**Films with (110) faces: calculated density of states near the Fermi level, work function and mean nearest-neighbour distance**

I ran PBE calculations in VASP for 17 films with (110) faces, and the table below gives the density of states near the Fermi level, work function and mean nearest-neighbour distance that came out of them.

\begin{tabular}{lrrrrr}
\hline
crystal & crystal structure & film & DOS within 0.2 eV of the Fermi level (states/eV per atom) & work function (eV) & mean nearest-neighbour distance (Å) \\
\hline
TiN(110) & – & 9 Å, Ti at the surface & 0.4 & 3.082 & 2.050 \\
NaLa2Tl3(110) & – & 8 Å, La at the surface & 0.7 & 3.175 & 3.331 \\
Ti2CN(110) & P4/mmm & 10.7 Å & 0.3 & 3.476 & 2.076 \\
HfTi2N3(110) & – & 9 Å, Hf at the surface & 0.6 & 3.743 & 2.104 \\
In3Sn2(110) & C2/m & 13.8 Å & 0.5 & 3.944 & 3.079 \\
In3Pb2Te5(110) & – & 11 Å, Pb at the surface & 0.4 & 3.958 & 3.076 \\
B3SbP2(110) & – & 10 Å, Sb at the surface & 0.2 & 3.981 & 1.964 \\
ScHfCo2(110) & Heusler & 6.7 Å & 0.8 & 3.987 & 2.618 \\
Nb3Ni2(110) & – & 12 Å, Ni at the surface & 1.3 & 4.122 & 2.568 \\
Ti2Zn(110) & I4/mmm & 10.6 Å & 1.4 & 4.225 & 2.723 \\
FeCoB(110) & Fmmm & 3.6 Å & 0.8 & 4.329 & 1.965 \\
CdAuSb(110) & half-Heusler & 7.1 Å & 0.4 & 4.484 & 2.804 \\
TaMo(110) & – & 9 Å, Ta at the surface & 0.7 & 4.774 & 2.733 \\
WMo(110) & – & 9 Å, W at the surface & 0.8 & 4.856 & 2.689 \\
VNiPt(110) & Imm2 & 10.8 Å & 1.0 & 4.992 & 2.532 \\
NiPtRu2(110) & P4mm & 5.7 Å & 1.3 & 5.008 & 2.563 \\
Pt(110) & fcc & 7.0 Å & 1.9 & 5.074 & 2.672 \\
\hline
\end{tabular}

The work function and the density of states near the Fermi level broadly go together here, so that a larger work function usually comes with a higher density of states near the Fermi level. B3SbP2(110) and NaLa2Tl3(110) go against the trend. With a work function of 3.981 eV, B3SbP2(110) lies above NaLa2Tl3(110) at 3.175 eV, while its density of states near the Fermi level is lower, at 0.2 states/eV per atom against 0.7 states/eV per atom.

The density of states near the Fermi level ranges from 0.2 states/eV per atom for B3SbP2(110) up to 1.9 states/eV per atom for Pt(110). The 3 crystals that contain platinum have a mean density of states near the Fermi level of 1.4 states/eV per atom, while the others average 0.7 states/eV per atom.